For 9 crystals that contain germanium, the table gives the density and longitudinal speed of sound, as calculated with PET-OMat-S+D3(BJ) in UPET.

| crystal | structure | density (g/cm³) | longitudinal speed of sound (km/s) |
|---|---|---|---|
| Zr3Ge3N8 | Imm2 | 5.872 | 6.86 |
| Si3Ge4Pb | Amm2 | 5.114 | 4.47 |
| Mg4SiGeSn2N8 | P1 | 4.525 | 7.15 |
| Cs3LiGe4 | Pnma | 4.206 | 2.36 |
| SiGeSnN4 | Pm | 5.123 | 6.33 |
| Si3Ge3N8 | R3 | 4.686 | 9.08 |
| Cs2GePbI6 | Fm-3m | 4.779 | 2.62 |
| Ca6GeO8 | Fm-3m | 3.511 | 7.64 |
| Hf3Si6Ge3N16 | P1 | 5.523 | 6.82 |

Zr3Ge3N8 has the highest density in the table, 5.872 g/cm³, and Ca6GeO8 the lowest, 3.511 g/cm³. The density does not follow the longitudinal speed of sound in any clear way.